**Electron affinity, minimum direct gap and mean nearest-neighbour distance of films with (100) faces**

The electron affinity, minimum direct gap and mean nearest-neighbour distance in this table come from HSE06 calculations in the unnamed plane-wave code and cover 12 films with (100) faces.

| crystal | crystal structure | film | electron affinity (eV) | minimum direct gap (eV) | mean nearest-neighbour distance (Å) |
|---|---|---|---|---|---|
| Cu2SiS3(100) | Cmc2_1 | 5.4 Å | 3.25 | 3.159 | 2.16 |
| CdAg2SiS4(100) | I-42m | 11.0 Å | 4.71 | 2.111 | 2.25 |
| CdHgS2(100) | Pna2_1 | 7.2 Å | 4.28 | 2.012 | 2.46 |
| Pb3O4(100) | Pbam | 17.0 Å | 4.35 | 2.560 | 2.20 |
| GaAg2BS4(100) | I-4 | 5.5 Å | 3.33 | 2.687 | 2.09 |
| Ag2SiSe3(100) | Cmc2_1 | 6.0 Å | 3.56 | 2.590 | 2.37 |
| AgSbS(100) | Pnma | 18.5 Å | 4.22 | 1.244 | 2.46 |
| Bi2SO2(100) | Pnnm | 3.8 Å | 2.98 | 2.590 | 2.23 |
| Ba2Cu2O3(100) | C2/m | 6.5 Å | 1.28 | 3.250 | 1.97 |
| MgAg2GeTe4(100) | I-42m | 12.7 Å | 5.07 | 0.961 | 2.64 |
| Cd2SiSnP4(100) | I-4 | 14.4 Å | 3.76 | 1.575 | 2.36 |
| ZnHgSe2(100) | Pna2_1 | 10.7 Å | 4.37 | 1.671 | 2.47 |

Where the electron affinity is larger, the minimum direct gap is usually smaller. One case against the trend: for CdAg2SiS4(100) the electron affinity is 4.71 eV and the minimum direct gap is 2.111 eV, for AgSbS(100) the electron affinity is 4.22 eV and the minimum direct gap is 1.244 eV. The larger electron affinity here comes with the larger minimum direct gap. The largest electron affinity in the table belongs to MgAg2GeTe4(100) (5.07 eV), the smallest to Ba2Cu2O3(100) (1.28 eV). Averaged over the 3 crystals that contain oxygen, the electron affinity is 2.87 eV, against 4.06 eV for the rest.